### Crystals of space group C2 that contain oxygen and their calculated Poisson's ratio and longitudinal speed of sound

The table summarizes the Poisson's ratio and longitudinal speed of sound computed for 9 crystals of space group C2 that contain oxygen, using the SevenNet-l3i5 method as implemented in SevenNet 0.13.0.

```
crystal,Poisson's ratio,longitudinal speed of sound (km/s)
Al3BiAs2O12,0.242,3.6
B3SbO6,0.246,5.0
MgZn3Ge4O12,0.267,4.8
TiGe4SnO12,0.268,5.6
LuYTa2O8,0.304,5.4
LaScSi2O7,0.315,7.1
K6TaNbO16,0.315,3.8
Hf3Si2Ge2SnO16,0.340,6.4
Sc4SeS2O3,0.350,6.2
```

The highest Poisson's ratio is found for Sc4SeS2O3 (0.350), the lowest for Al3BiAs2O12 (0.242). As a general tendency, crystals whose longitudinal speed of sound is higher also have a higher Poisson's ratio. This tendency is not followed by TiGe4SnO12 and K6TaNbO16. Although the longitudinal speed of sound of TiGe4SnO12 is higher (5.6 km/s against 3.8 km/s), its Poisson's ratio of 0.268 is lower than the 0.315 of K6TaNbO16.